# Outward shift of the neighbours and maximum shift of a host atom, computed for silicon vacancies

The table lists outward shift of the neighbours and maximum shift of a host atom for 8 silicon vacancies. All values were calculated at the PET-OMAD-S level with UPET 0.3.1.

```
crystal     crystal structure                                                                             defect  mean outward shift of neighbours (Å)  max. shift of a host atom (Å)
CaSi2                    R-3m                                         Si vacancy (site 1 of 2), cell of 23 atoms                                −0.443                          0.471
Si7Ge                   I-42m                                         Si vacancy (site 3 of 3), cell of 31 atoms                                −0.326                          0.348
Si3Ge                      Cm                                         Si vacancy (site 2 of 9), cell of 23 atoms                                −0.247                          0.638
ZrCuSi2                P4/nmm  Si vacancy (4-fold site), −1% biaxial strain in the (001) plane, cell of 31 atoms                                −0.075                          0.076
W3MoSi6Ge2                 Pm                          Si vacancy (next to 1 Mo, 5 Si and 4 W), cell of 23 atoms                                −0.009                          0.150
CaZn2Si2                 Imm2                                         Si vacancy (4-fold site), cell of 24 atoms                                 0.000                          0.093
Si3GeSnC3                P3m1                                         Si vacancy (site 3 of 3), cell of 31 atoms                                 0.243                          0.265
SiGe                    P-6m2                               Si vacancy (next to 1 Ge and 3 Si), cell of 31 atoms                                 0.383                          0.706
```

Of all entries, the Si vacancy in SiGe has the largest maximum shift of a host atom, at 0.706 Å, and the Si vacancy in ZrCuSi2 the smallest, at 0.076 Å. No clear dependence of outward shift of the neighbours on maximum shift of a host atom is apparent in these data. For the 5 entries that contain germanium, the mean maximum shift of a host atom is 0.421 Å. It is 0.213 Å for all other entries.